The table below lists the bulk modulus, maximum zone-centre phonon frequency without LO shift and minimum optical phonon frequency of 12 crystals of four elements. All values were calculated with GFN1-xTB in tblite.

| crystal | structure | bulk modulus (GPa) | max. phonon at Γ, no LO shift (cm⁻¹) | min. optical phonon at Γ (cm⁻¹) |
|---|---|---|---|---|
| GaB3P2N2 | Cm | 158.13 | 873.26 | 147 |
| HfTi3CN3 | R3m | 213.81 | 566.36 | 96 |
| Al2Ga3InP6 | Pm | 71.28 | 392.01 | 56 |
| AlGa2In3P6 | P31m | 70.70 | 383.42 | 54 |
| Ga4SbAsP2 | Amm2 | 62.54 | 299.17 | 35 |
| AlIn2AsP2 | I-4m2 | 65.58 | 364.36 | 32 |
| Al2Ga2SbAs3 | Pm | 60.91 | 346.58 | 31 |
| Al2Ga5As5P2 | R3m | 60.40 | 359.70 | 31 |
| Al7SbAs2P4 | Cm | 69.78 | 434.54 | 26 |
| In6SbAs2P3 | P31m | 59.09 | 326.52 | 23 |
| AlGa3TlAs5 | R3m | 49.76 | 323.31 | 21 |
| ZrTi2MoS8 | C2/m | 26.84 | 338.09 | -80 |

Looking at the bulk modulus, the two ends of the range are HfTi3CN3 with 213.81 GPa and ZrTi2MoS8 with 26.84 GPa. As a rough trend, the bulk modulus is higher for crystals whose minimum optical phonon frequency is higher. An exception is Ga4SbAsP2: its minimum optical phonon frequency is higher than that of Al7SbAs2P4 (35 cm⁻¹ against 26 cm⁻¹), yet its bulk modulus is lower (62.54 GPa against 69.78 GPa). If the table is split, the 7 crystals that contain arsenic give a mean bulk modulus of 61.15 GPa, and the remaining crystals give 108.15 GPa.

Some of the phonon frequencies in the table are listed as negative numbers. These represent imaginary frequencies, and they show that the structure is not stable in the form given here.